The table lists the density of states near the Fermi level and distance to the site's neighbours of 10 point defects in crystals that contain titanium. All values were calculated with optB88-vdW in CP2K 2026.2.

```
crystal     crystal structure                      defect  DOS within 0.4 eV of the Fermi level (states/eV per atom)  mean distance to neighbours (Å)
Ti2Rh                  I4/mmm                      10% Nb                                                        0.7                           2.9228
Ti3PdSi4                   Pm                    6.25% Bi                                                        0.6                           2.8897
TiRu5W4                P4/mmm                      25% Ta                                                        0.9                           2.8321
TiPt2SnSe8               P3m1  Sb-doped, cell of 48 atoms                                                        0.3                           2.7946
HfTiSi4                  Amm2                      25% Ga                                                        0.3                           2.7052
HfTiSe4                 P-3m1                      25% Cl                                                        0.5                           2.6422
TiMoSe4                 P-6m2                      25% Nb                                                        0.4                           2.6030
Ti2NbCN2                 Imm2                       25% P                                                        0.4                           2.4332
Hf3TiC4                  Cmmm                    16.7% Nb                                                        0.2                           2.2879
HfTiCN                   P4mm                    12.5% Zr                                                        0.3                           2.2624
```

TiRu5W4 with 25% Ta came out with the highest density of states near the Fermi level (0.9 states/eV per atom), while Hf3TiC4 with 16.7% Nb had the lowest (0.2 states/eV per atom). Where the density of states near the Fermi level was higher, the distance to the site's neighbours was mostly larger too.

Not every pair followed it. TiMoSe4 with 25% Nb had a higher density of states near the Fermi level than Sb-doped TiPt2SnSe8 (0.4 states/eV per atom against 0.3 states/eV per atom), but a distance to the site's neighbours of 2.6030 Å, which was smaller than the 2.7946 Å of Sb-doped TiPt2SnSe8. Likewise, Ti2NbCN2 with 25% P had a higher density of states near the Fermi level than HfTiSi4 with 25% Ga, 0.4 states/eV per atom compared with 0.3 states/eV per atom. Its distance to the site's neighbours, at 2.4332 Å, was nevertheless smaller than the 2.7052 Å recorded for HfTiSi4 with 25% Ga. The 3 crystals that contain carbon had a mean density of states near the Fermi level of 0.3 states/eV per atom, the others one of 0.5 states/eV per atom.